# Worked example: density, shear modulus and Debye temperature of crystals that contain oxygen

The table below lists the density, shear modulus and Debye temperature of 10 crystals that contain oxygen, all calculated with SevenNet-l3i5 in SevenNet 0.13.0.

| crystal | structure | density (g/cm³) | shear modulus (GPa) | elastic Debye temperature (K) |
|---|---|---|---|---|
| SrHfAl2O6 | P4/mmm | 6.8 | 115.17 | 628.1 |
| Ba4Zr3HfO12 | Im-3m | 6.5 | 90.67 | 498.0 |
| Mo3PbO8 | Immm | 6.6 | 54.26 | 404.4 |
| Mg4Ga2O7 | P6_3/mmc | 3.8 | 47.76 | 520.9 |
| ZrHf2NbO8 | Amm2 | 8.1 | 43.74 | 346.5 |
| Na2PbO2 | I4/mmm | 5.8 | 18.34 | 231.6 |
| AlGaI6O18 | P3 | 4.8 | 16.08 | 243.8 |
| Cd2HgO3 | Cm | 7.5 | 14.64 | 182.0 |
| ScGaP2O8 | P-4 | 2.3 | 14.09 | 307.6 |
| SbNO | I2_12_12_1 | 4.1 | 11.31 | 201.4 |

The Debye temperature ranges from 182.0 K for Cd2HgO3 up to 628.1 K for SrHfAl2O6. In most cases, a crystal whose Debye temperature is higher also has a higher shear modulus. Compared with Na2PbO2, ScGaP2O8 has the higher Debye temperature (307.6 K against 231.6 K), yet its shear modulus of 14.09 GPa is lower than the 18.34 GPa of Na2PbO2. Splitting the table in two is useful here: the 3 crystals that contain hafnium average 490.9 K in Debye temperature, and the others average 298.8 K.